The table lists the electron affinity and minimum direct gap of 7 sheets that contain sulfur, calculated with vdW-DF-C09 in SIESTA. Prior to these calculations, the structures were relaxed with PBE+D3(BJ).

```
crystal,form,electron affinity (eV),minimum direct gap (eV)
Zr2Hf3S10,2 layers,5.3,0.98
MnReS4,single layer,4.9,1.04
Al2Cu2Bi2S3Cl8,single layer,4.9,1.44
In2SeS,2 layers,4.5,1.27
Mo2SeS3,single layer,4.2,1.72
WMoS4,2 layers,4.2,1.71
Ga2SeS,2 layers,3.9,1.84
```

The largest minimum direct gap in the set belongs to Ga2SeS, at 1.84 eV, while Zr2Hf3S10 has the smallest minimum direct gap, at 0.98 eV. A larger minimum direct gap is, in most cases, accompanied by a smaller electron affinity.

The trend does not hold for Al2Cu2Bi2S3Cl8 and In2SeS. Although the minimum direct gap of Al2Cu2Bi2S3Cl8 is larger (1.44 eV compared with 1.27 eV), its electron affinity is larger, at 4.9 eV against 4.5 eV. Averaged over the 3 crystals that contain selenium, the minimum direct gap is 1.61 eV, against 1.29 eV for the other crystals.